# Crystals of space group Pmc2_1 that contain nickel compared by mean nearest-neighbour distance, lattice parameter b and lattice parameter c

The table below lists the mean nearest-neighbour distance, lattice parameter b and lattice parameter c of 9 crystals of space group Pmc2_1 that contain nickel, all calculated with PBE in CP2K.

```
crystal     mean nearest-neighbour distance (Å)  b (Å)  c (Å)
NiPtGe2                                  2.4337   6.08  5.622
CoNiSi2                                  2.2780   5.81  5.223
TiNi2MoSi2                               2.3832   7.04  6.110
NiPdSi2                                  2.3524   5.93  5.425
Ni2SiGe                                  2.3197   5.76  5.303
YHfCoNi                                  2.5958   5.17  6.641
NiPdSiGe                                 2.3919   6.01  5.548
NiPtSiGe                                 2.3710   6.02  5.485
HfNiGe2                                  2.5175   6.65  6.311
```

Crystals with a larger mean nearest-neighbour distance mostly have a larger lattice parameter c as well, although this is a tendency rather than a strict rule. The tendency does not hold for NiPtGe2 and TiNi2MoSi2. The mean nearest-neighbour distance of NiPtGe2 is larger, 2.4337 Å against 2.3832 Å, but its lattice parameter c, 5.622 Å, is smaller than that of TiNi2MoSi2, 6.110 Å.